### Calculated change in volume per atom and density of states near the Fermi level for point defects in crystals that contain lithium

We consider 10 point defects in crystals that contain lithium. Their change in volume per atom and density of states near the Fermi level were calculated with VASP at the PBE level and are listed below.

| crystal | crystal structure | defect | change in volume (%) | DOS within 0.4 eV of the Fermi level (states/eV per atom) |
|---|---|---|---|---|
| LiInAg2 | Heusler | Mg-doped, cell of 32 atoms | 0.7 | 0.29 |
| LiMg2Pt | R-3m | 12.5% Pd, +2% biaxial strain in the (111) plane | 0.0 | 0.36 |
| Li2PtOsO6 | R-3 | Nb-doped, cell of 40 atoms | 0.9 | 0.37 |
| LiFeP | P4/nmm | As-doped, cell of 24 atoms | 1.2 | 0.52 |
| NaLiPt4 | F-43m | Mg-doped, cell of 24 atoms | -0.5 | 0.38 |
| Li4Ga2PdPt | R3m | Si-doped, cell of 32 atoms | -1.1 | 0.32 |
| LiPd3 | Cu3Au type | In-doped, cell of 32 atoms | 1.8 | 0.84 |
| Li9Al4 | C2/m | Si-doped, cell of 26 atoms | -2.2 | 0.24 |
| LiIn2Cu3 | P-3m1 | 5.56% Ag | 1.8 | 0.39 |
| Li3Ag5 | P3m1 | 20% Zn | -1.7 | 0.33 |

- A tendency can be seen in the table: a higher density of states near the Fermi level mostly comes with a larger change in volume per atom.
- Compare Mg-doped NaLiPt4 with Mg-doped LiInAg2. The density of states near the Fermi level is higher for Mg-doped NaLiPt4 (0.38 states/eV per atom, against 0.29 states/eV per atom), while the change in volume per atom of Mg-doped NaLiPt4 is smaller (-0.5 %, against 0.7 %).
- The density of states near the Fermi level is highest for In-doped LiPd3, at 0.84 states/eV per atom, and lowest for Si-doped Li9Al4, at 0.24 states/eV per atom.